Calculated longitudinal speed of sound, Young's modulus and mean nearest-neighbour distance for crystals that contain molybdenum

The table lists 11 crystals that contain molybdenum together with their longitudinal speed of sound, Young's modulus and mean nearest-neighbour distance, as calculated with PET-OMAD-S in UPET 0.3.1.

| crystal | structure | longitudinal speed of sound (km/s) | Young's modulus (GPa) | mean nearest-neighbour distance (Å) |
|---|---|---|---|---|
| W6Mo | C2/m | 4.943 | 305.0 | 2.73 |
| TaNbMo2As8 | P1 | 5.311 | 199.8 | 2.57 |
| HfMoSi | Fmmm | 5.342 | 241.9 | 2.60 |
| V3Mo | Fm-3m | 5.354 | 72.0 | 2.60 |
| W3Mo5 | C2 | 5.449 | 274.8 | 2.71 |
| ReMo2 | Fmmm | 5.455 | 247.1 | 2.69 |
| CuRuMo2 | P4mm | 5.523 | 148.0 | 2.61 |
| MoAs | I4_1md | 5.604 | 184.0 | 2.54 |
| WMo6 | C2/m | 5.795 | 257.6 | 2.71 |
| Al8CuRuMo2 | Pmm2 | 6.374 | 141.4 | 2.56 |
| MoP | I4_1md | 6.760 | 237.4 | 2.44 |

On the whole, the Young's modulus follows the mean nearest-neighbour distance upward, although some crystals may not fit the trend. V3Mo and MoP go against this. The mean nearest-neighbour distance of V3Mo is larger (2.60 Å versus 2.44 Å), but its Young's modulus, 72.0 GPa, is lower than the 237.4 GPa of MoP.